This table collects our PBE results for the maximum atomic spin moment and maximum gap near the Fermi level of 6 point defects in crystals that contain nitrogen. We run all calculations in VASP 6.6.1. Before these calculations, PBEsol relaxes all crystal structures.

<table>
<tr><th>crystal</th><th>crystal structure</th><th>defect</th><th>max. spin moment of an atom (μB)</th><th>max. gap near the Fermi level (eV)</th></tr>
<tr><td>Si3N4</td><td>P31c</td><td>Sb-doped, cell of 28 atoms</td><td>0.22</td><td>1.64</td></tr>
<tr><td>SiGeN2O</td><td>P2_1</td><td>25% B</td><td>0.23</td><td>3.50</td></tr>
<tr><td>Al2GaN3</td><td>P3m1</td><td>Al vacancy (site 4 of 4), cell of 47 atoms</td><td>0.44</td><td>1.70</td></tr>
<tr><td>BaSrBrN</td><td>R3m</td><td>C-doped, cell of 28 atoms</td><td>0.31</td><td>0.57</td></tr>
<tr><td>Ge3N4</td><td>P31c</td><td>C-doped, cell of 28 atoms</td><td>0.39</td><td>1.36</td></tr>
<tr><td>Si3Ge3N8</td><td>Pm</td><td>C-doped, cell of 28 atoms</td><td>0.35</td><td>2.20</td></tr>
</table>

In this table, maximum atomic spin moment and maximum gap near the Fermi level show no clear relation. The maximum gap near the Fermi level ranges from 0.57 eV for C-doped BaSrBrN to 3.50 eV for SiGeN2O with 25% B.